## Films that contain silicon: band gap and ionisation energy

This table covers 9 films that contain silicon. For each crystal it gives the band gap and ionisation energy. The values come from calculations with HSE06@PBE, run in GPAW 26.7.0. Before these calculations, the structures were relaxed with another method. That method was r2SCAN.

```
crystal,crystal structure,film,band gap (eV),ionisation energy (eV)
GeSiC2(100),P-4m2,"4.7 Å, H-capped",3.7,5.49
Mg2Si(111),antifluorite,14.6 Å,0.9,3.52
Si2GeC5(010),Cm,6.0 Å,1.1,5.61
ZnSiN2(100),Pna2_1,7.9 Å,3.4,6.52
K2SiF6(110),Fm-3m,11.4 Å,9.0,10.11
Si2Ge3Sn(100),I-4m2,"8.1 Å, H-capped",1.5,4.66
SiGe3(100),C2/m,"19.5 Å, H-capped",1.3,4.67
SiGe(11-20),wurtzite,"9.9 Å, H-capped",1.9,4.92
SiGeO4(001),P2/c,9.3 Å,5.3,8.71
```

The table shows a tendency. The band gap mostly grows with the ionisation energy. Si2GeC5(010) and Si2Ge3Sn(100) form an exception. Si2GeC5(010) has the higher ionisation energy of the two, with 5.61 eV against 4.66 eV. Its band gap, however, is smaller, with 1.1 eV against 1.5 eV. The largest band gap belongs to K2SiF6(110). The smallest band gap belongs to Mg2Si(111).